# Calculated volume per atom and Young's modulus of crystals that contain tantalum

Using the unnamed code with r2SCAN, we calculated the volume per atom and Young's modulus of 10 crystals that contain tantalum. The results are tabulated here.

\begin{tabular}{lrr}
\hline
crystal & volume per atom (Å³) & Young's modulus (GPa) \\
\hline
TaNb2 (I4/mmm) & 18.0 & 119.8 \\
Ta2Ni (I4/mcm) & 15.5 & 259.9 \\
BaTaS3 (P6\_3/mmc) & 23.7 & 34.3 \\
MgTaVO6 (Amm2) & 15.6 & 58.0 \\
TaNb2C3 (R32) & 11.6 & 293.3 \\
Ta5Nb3N8 (Amm2) & 10.6 & 559.6 \\
Hf3Ta5N8 (Amm2) & 10.9 & 488.6 \\
Zr3TaC4 (Pm-3m) & 12.5 & 469.3 \\
HfTaGe (I4/mmm) & 18.2 & 199.9 \\
K2TaBiO6 (Fm-3m) & 13.5 & 265.7 \\
\hline
\end{tabular}

A higher Young's modulus mostly goes with a smaller volume per atom, though not in every case. An exception is HfTaGe, whose Young's modulus of 199.9 GPa exceeds that of MgTaVO6 (58.0 GPa), yet whose volume per atom (18.2 Å³) is larger than that of MgTaVO6 (15.6 Å³).